**Calculated maximum atomic spin moment and gap between filled and empty levels for point defects in crystals that contain nitrogen**

This table records the calculated maximum atomic spin moment and gap between filled and empty levels for 6 point defects in crystals that contain nitrogen. All calculations were done with PBE+D3 in SIESTA. The geometries came from an earlier relaxation with r2SCAN.

```
crystal	crystal structure	defect	max. spin moment of an atom (μB)	gap between filled and empty levels (eV)
SiGe5N8	Pm	N vacancy (site 1 of 8), cell of 27 atoms	0.2	0.000
MgSnN2	R3m	C-doped, cell of 28 atoms	0.7	0.000
Ge2SnN4	P2_1/m	Sn vacancy, cell of 27 atoms	0.9	0.087
NaNO3	R-3c	Hg-doped, cell of 40 atoms	0.4	0.182
Si3N4	P6_3/m	C-doped, cell of 28 atoms	0.7	0.524
Li2PNO2	Cmc2_1	N vacancy, cell of 47 atoms	0.3	0.608
```

The maximum atomic spin moment did not follow the gap between filled and empty levels in any clear way across these crystals.